Crystals that contain tantalum compared by elastic constant C13 and density of states near the Fermi level

For 9 crystals that contain tantalum we calculated the elastic constant C13 and density of states near the Fermi level with PBEsol, using the unnamed plane-wave code. The results are collected in the table below.

```json
[
  {"crystal": "TaNb6 (I4/mmm)", "C13 (GPa)": 146, "DOS within 0.2 eV of the Fermi level (states/eV per atom)": 1.499},
  {"crystal": "Ta3Mo2 (R-3m)", "C13 (GPa)": 188, "DOS within 0.2 eV of the Fermi level (states/eV per atom)": 0.730},
  {"crystal": "TaWMoP3 (R3)", "C13 (GPa)": 180, "DOS within 0.2 eV of the Fermi level (states/eV per atom)": 0.481},
  {"crystal": "TaAlMoC (P-6m2)", "C13 (GPa)": 148, "DOS within 0.2 eV of the Fermi level (states/eV per atom)": 0.420},
  {"crystal": "Hf2TiTaN4 (I-4m2)", "C13 (GPa)": 117, "DOS within 0.2 eV of the Fermi level (states/eV per atom)": 0.394},
  {"crystal": "Zr2TaNbN4 (P-6m2)", "C13 (GPa)": 168, "DOS within 0.2 eV of the Fermi level (states/eV per atom)": 0.370},
  {"crystal": "Y4TaN5 (I4)", "C13 (GPa)": 75, "DOS within 0.2 eV of the Fermi level (states/eV per atom)": 0.230},
  {"crystal": "Ta3V2N5 (P-6m2)", "C13 (GPa)": 150, "DOS within 0.2 eV of the Fermi level (states/eV per atom)": 0.118},
  {"crystal": "Ta3Nb2N5 (P-6m2)", "C13 (GPa)": 155, "DOS within 0.2 eV of the Fermi level (states/eV per atom)": 0.075}
]
```

In this table, density of states near the Fermi level and elastic constant C13 show no clear relation to each other. Of the crystals listed, Ta3Mo2 has the highest elastic constant C13 (188 GPa) and Y4TaN5 has the lowest elastic constant C13 (75 GPa). Splitting the table by whether the crystals contain molybdenum gives a mean elastic constant C13 of 172 GPa for those 3 crystals and 135 GPa for the rest.